This table holds calculated values of maximum zone-centre phonon frequency without LO shift and density for 7 crystals that contain lead. The calculations used SevenNet-0+D3(BJ) and were run in SevenNet.

```
crystal            max. phonon at Γ, no LO shift (cm⁻¹)  density (g/cm³)
CuPbH12N2O6 (P-1)                               3447.95            3.829
Cd5PbSe3S3 (Cm)                                  265.27            5.423
ZrPbI2O2 (P4mm)                                  432.60            7.068
HfSi2PbO8 (Imm2)                                 883.43            7.530
Zn2PbO4 (spinel)                                 569.87            7.585
Zr2TiPb3O9 (Pm)                                  717.75            7.719
ScPb2BiO6 (Amm2)                                 625.24            8.503
```

No crystal in the table exceeds the density of ScPb2BiO6, and none falls below that of CuPbH12N2O6. We find no clear link between the density and the maximum zone-centre phonon frequency without LO shift for this set of crystals.